Results for point defects in crystals that contain carbon: density of states near the Fermi level, maximum shift of a host atom and outward shift of the neighbours

For 9 point defects in crystals that contain carbon, the density of states near the Fermi level, maximum shift of a host atom and outward shift of the neighbours were computed with the unnamed code using r2SCAN. The values are collected in the table below.

\begin{tabular}{lrrrrr}
\hline
crystal & crystal structure & defect & DOS within 0.4 eV of the Fermi level (states/eV per atom) & max. shift of a host atom (Å) & mean outward shift of neighbours (Å) \\
\hline
Si3Ge7C4 & R3m & Ge vacancy (site 3 of 7), cell of 41 atoms & 0.20 & 0.47 & 0.37 \\
Zr2CN & P4/mmm & C vacancy, cell of 31 atoms & 0.25 & 0.09 & 0.09 \\
ZrTa4C5 & C2/m & C vacancy (next to 5 Ta and 1 Zr), cell of 29 atoms & 0.30 & 0.12 & 0.09 \\
HfTa2NbC4 & C2/m & C vacancy (next to 1 Hf, 2 Nb and 3 Ta), cell of 31 atoms & 0.30 & 0.12 & 0.10 \\
HfNbAlC & P-3m1 & Hf-on-Nb antisite, cell of 32 atoms & 0.33 & 0.08 & 0.01 \\
TiNbCN & C2/m & N-on-C antisite, cell of 32 atoms & 0.34 & 0.03 & 0.02 \\
Ti4Al2WC3 & R3m & W-on-Ti antisite (site 3 of 4), cell of 40 atoms & 0.37 & 0.04 & -0.01 \\
Nb2Si3C5 & Imm2 & C vacancy (site 2 of 3), cell of 29 atoms & 0.38 & 0.28 & -0.14 \\
TiCrC2 & R-3m & Ti vacancy, cell of 27 atoms & 0.47 & 0.23 & -0.02 \\
\hline
\end{tabular}

A higher density of states near the Fermi level generally goes along with a smaller outward shift of the neighbours in this table. Counter to this trend, the density of states near the Fermi level of the C vacancy in HfTa2NbC4 (0.30 states/eV per atom) is higher than that of the C vacancy in Zr2CN (0.25 states/eV per atom), and yet the outward shift of the neighbours of the C vacancy in HfTa2NbC4 (0.10 Å) is larger than that of the C vacancy in Zr2CN (0.09 Å). A mean density of states near the Fermi level of 0.39 states/eV per atom holds for the 3 crystals that contain titanium, and one of 0.29 states/eV per atom for all other entries.